## Crystals of four elements and their calculated volume per atom and median optical transition energy

Calculations with HSE06 in VASP give the volume per atom and median optical transition energy listed below for 8 crystals of four elements. Unlike the other columns, the mean atomic mass is not calculated but taken from the formula.

```
crystal      structure  volume per atom (Å³)  median optical transition energy (eV)  mean atomic mass (u)
AlGaAu2Se4         I-4                  24.4                                    5.2                100.82
AlGa2Ag3S6        P31m                  18.7                                    6.3                 56.87
CuBSeS      I2_12_12_1                  15.5                                    6.8                 46.35
CuBSeS             P-4                  15.5                                    6.8                 46.35
Mg3ZnSe2S2          Pm                  23.6                                    7.6                 45.04
BaTi2PbO6         P4mm                  12.7                                    8.0                 53.63
SrCaTi2O6       P4/mmm                  11.6                                    8.5                 31.94
Zn4SiGeO8          I-4                  11.9                                   12.8                 35.02
```

On the whole, a higher mean atomic mass goes together with a lower median optical transition energy in this table. An exception is found in BaTi2PbO6 and CuBSeS (I2_12_12_1): although the mean atomic mass of BaTi2PbO6 is higher (53.63 u against 46.35 u), its median optical transition energy is higher than that of CuBSeS (I2_12_12_1) (8.0 eV against 6.8 eV).